Here are volume per atom and degree of spin polarisation near the Fermi level for 9 crystals that contain barium. The calculations used PBE and were carried out in GPAW. Unlike the other columns, the mean atomic mass needs no calculation. It is fixed by the formula.

```
crystal	volume per atom (Å³)	mean atomic mass (u)	degree of spin polarisation (%)
Ba2NbFeO6 (P4/mmm)	13.8	51.9	51.41
BaCo2As2 (I4/mmm)	20.0	81.0	30.50
Ba2MgIrO6 (Fm-3m)	13.6	58.7	22.54
Ba2CuS3 (P-6)	35.5	72.4	40.03
Ba2VMoO6 (P4/mmm)	13.1	51.8	23.97
Ba2ZrVO6 (P4/mmm)	13.8	51.3	99.59
BaVO3 (cubic perovskite)	12.5	47.3	19.51
BaIrO3 (cubic perovskite)	13.4	75.5	20.70
BaV2PbSe6 (P-6m2)	24.7	92.0	72.26
```

The degree of spin polarisation near the Fermi level ranges from 19.51 % for BaVO3 to 99.59 % for Ba2ZrVO6. Crystals with a larger volume per atom mostly have a higher degree of spin polarisation near the Fermi level as well.

Ba2CuS3 and Ba2ZrVO6 run against this tendency. The volume per atom of Ba2CuS3 is larger, at 35.5 Å³ against 13.8 Å³. Yet its degree of spin polarisation near the Fermi level is lower, at 40.03 % against 99.59 %. Ba2MgIrO6 and Ba2ZrVO6 are close in volume per atom (13.6 Å³ and 13.8 Å³). They are far apart in degree of spin polarisation near the Fermi level (22.54 % and 99.59 %).